# Results for crystals of space group Cm: bulk modulus and formation energy

The following table lists 7 crystals of space group Cm together with their bulk modulus and formation energy, values that were obtained from PET-OMat-S calculations carried out in UPET 0.3.1.

| crystal | bulk modulus (GPa) | formation energy (eV/atom) |
|---|---|---|
| TaNb5C2N4 | 279.03 | -0.81 |
| Ti2InCN2 | 197.89 | -0.63 |
| NiPt3Si4 | 170.45 | -0.62 |
| Si3SnC2 | 120.61 | 0.55 |
| Al2In3As4P | 56.93 | -0.33 |
| Si3Ge8Pb3 | 48.12 | 0.18 |
| SiGe5Sn6 | 44.60 | 0.07 |

The highest bulk modulus in the table is found for TaNb5C2N4, namely 279.03 GPa, and the lowest for SiGe5Sn6, namely 44.60 GPa. Broadly speaking, the bulk modulus falls as the formation energy rises in this set, so that crystals with a higher formation energy mostly show a lower bulk modulus. The comparison between Si3SnC2 and SiGe5Sn6 does not fit this picture. The formation energy of Si3SnC2 is 0.55 eV/atom, higher than the 0.07 eV/atom of SiGe5Sn6, but the bulk modulus of Si3SnC2 is higher, at 120.61 GPa compared with 44.60 GPa. The 3 crystals that contain carbon have a mean bulk modulus of 199.18 GPa, while the remaining ones have a mean of 80.02 GPa.